# A table of crystals of space group Amm2 that contain zinc with their formation energy and mean nearest-neighbour distance

We calculated the formation energy and mean nearest-neighbour distance of 9 crystals of space group Amm2 that contain zinc with MACE-MPA-0 in MACE, and the table collects the results. Whether every crystal listed here can actually be made is not settled by these calculations, and some are purely hypothetical.

```
crystal     formation energy (eV/atom)  mean nearest-neighbour distance (Å)
Zn3CdS4                        −0.7527                                2.383
MgZn3TeS3                      −0.8442                                2.411
Mg3ZnTeS3                      −1.1220                                2.466
ZnCdSi4O10                     −2.3084                                1.752
ZnCdSn4O10                     −1.6548                                2.051
ZnCdGe4O10                     −1.6126                                1.880
Zn3CdO4                        −1.4300                                2.015
Zn4TeS3                        −0.6747                                2.402
ZrNbZn2                        −0.1164                                2.680
```

A higher formation energy tends to go with a larger mean nearest-neighbour distance in this table. Zn3CdS4 and Mg3ZnTeS3 go against this tendency: Zn3CdS4 has the higher formation energy (−0.7527 eV/atom against −1.1220 eV/atom), yet its mean nearest-neighbour distance, 2.383 Å, is smaller than that of Mg3ZnTeS3, 2.466 Å. The mean nearest-neighbour distance ranges from 1.752 Å for ZnCdSi4O10 to 2.680 Å for ZrNbZn2.